**Calculated ionisation energy, minimum direct gap and electron affinity of films that contain carbon**

For 10 films that contain carbon, we worked out the ionisation energy, minimum direct gap and electron affinity. The method was r2SCAN, and the program was VASP. The table shows the values. The relaxation of the structures was done beforehand, with PBEsol.

```
crystal         crystal structure             film  ionisation energy (eV)  minimum direct gap (eV)  electron affinity (eV)
SiC(110)              zinc blende  9.3 Å, H-capped                   5.313                      2.4                    2.90
Al2CS(11-20)                  R3m            6.9 Å                   4.986                      1.5                    3.59
VAlC2(11-20)                  R3m            9.8 Å                   4.684                      1.0                    3.79
Si5C(100)                   I-4m2  5.3 Å, H-capped                   4.236                      0.4                    3.80
Al2TeC(11-20)                 R3m            9.1 Å                   4.537                      0.9                    3.81
Ga2CS(11-20)                  R3m           10.5 Å                   5.213                      1.3                    3.91
SnGeSiC(11-20)               P3m1            3.7 Å                   4.957                      0.9                    4.06
NbSi2C3(11-20)               P3m1            6.3 Å                   4.319                      0.2                    4.09
Ge3C(11-20)                   R3m            3.6 Å                   4.803                      0.9                    4.19
Si3GeC2(100)                 Imm2            8.0 Å                   5.369                      0.5                    5.00
```

Of all the crystals, SiC(110) has the largest minimum direct gap (2.4 eV). NbSi2C3(11-20) has the smallest minimum direct gap (0.2 eV). There is a trend in the table. Crystals with a larger electron affinity tend to have a smaller minimum direct gap.

An exception is SnGeSiC(11-20). Its electron affinity is larger than that of Si5C(100), at 4.06 eV against 3.80 eV. Its minimum direct gap is larger, though, at 0.9 eV against 0.4 eV. Si3GeC2(100) and NbSi2C3(11-20) are also an exception. Si3GeC2(100) has the larger electron affinity (5.00 eV against 4.09 eV), but its minimum direct gap is larger (0.5 eV against 0.2 eV).